## Density of states near the Fermi level and distance to the site's neighbours of point defects in crystals that contain silver

In this section I turn to 8 point defects in crystals that contain silver. Their density of states near the Fermi level and distance to the site's neighbours, as listed below, come from calculations with r2SCAN that I carried out in VASP.

| crystal | crystal structure | defect | DOS within 0.4 eV of the Fermi level (states/eV per atom) | mean distance to neighbours (Å) |
|---|---|---|---|---|
| Ag5Pb2O6 | P-31m | Cl-doped, cell of 26 atoms | 0.1 | 2.76 |
| LaAl3Ag | I4mm | Sn-doped, cell of 45 atoms | 0.3 | 2.79 |
| InAgSe2 | R-3m | Sn-doped, cell of 28 atoms | 0.2 | 2.79 |
| AgPt | R-3m | 12.5% Li | 0.4 | 2.80 |
| AgAu | WC type | 8.33% Cd | 0.2 | 2.92 |
| TiAg | P4/nmm | 12.5% In | 0.5 | 2.95 |
| Zr3Ag | P4/mmm | 16.7% Sc, −1% biaxial strain in the (001) plane | 1.3 | 3.10 |
| CaAgGe | P-62m | 16.7% In | 0.4 | 3.16 |

By and large, density of states near the Fermi level and distance to the site's neighbours move in the same direction in this table. A counterexample: Sn-doped LaAl3Ag (density of states near the Fermi level 0.3 states/eV per atom, distance to the site's neighbours 2.79 Å) and AgAu with 8.33% Cd (density of states near the Fermi level 0.2 states/eV per atom, distance to the site's neighbours 2.92 Å). The density of states near the Fermi level of Sn-doped LaAl3Ag is higher, yet its distance to the site's neighbours is smaller. The highest density of states near the Fermi level in the table belongs to Zr3Ag with 16.7% Sc and the lowest to Cl-doped Ag5Pb2O6.